Using LDA in SIESTA 5.4.2, we calculated the electron affinity, ionisation energy and minimum direct gap of 11 films with (10-10) faces, and the results are collected in the table below. Each structure had first been relaxed with PBEsol, a separate method from that used for the calculations themselves.

```
crystal           crystal structure              film  electron affinity (eV)  ionisation energy (eV)  minimum direct gap (eV)
ZnTe(10-10)                  P6_3mc             7.4 Å                    3.88                    5.41                    1.528
AlN(10-10)                 wurtzite            10.8 Å                    3.17                    5.93                    2.834
GeC(10-10)                 wurtzite   8.4 Å, H-capped                    1.79                    4.51                    2.720
SiGe3(10-10)                 P6_3mc  10.3 Å, H-capped                    3.68                    4.47                    0.785
Al5GaN6(10-10)                 P31m            14.1 Å                    3.06                    6.12                    3.060
SiC(10-10)                   P6_3mc   5.3 Å, H-capped                    2.14                    5.25                    3.101
ScInN2(10-10)                  R-3m             3.8 Å                    4.02                    4.54                    0.515
CdPb2SeS2(10-10)              P-3m1            14.2 Å                    4.25                    5.04                    1.070
Li2ZrF6(10-10)                P-31m             4.3 Å                    2.06                    8.77                    6.737
GaN(10-10)                 wurtzite            11.0 Å                    4.22                    5.94                    1.766
HgS(10-10)                   P6_3mc             7.2 Å                    4.76                    4.97                    0.202
```

The electron affinity and the minimum direct gap pull in opposite directions for most of these crystals, a larger electron affinity generally coming with a smaller minimum direct gap. The trend is not without exceptions. The electron affinity of GaN(10-10) is larger than that of SiGe3(10-10), 4.22 eV compared with 3.68 eV, but the minimum direct gap of GaN(10-10) is larger: 1.766 eV against 0.785 eV. Of all the crystals here, Li2ZrF6(10-10) has the largest minimum direct gap, at 6.737 eV, and HgS(10-10) the smallest minimum direct gap, at 0.202 eV.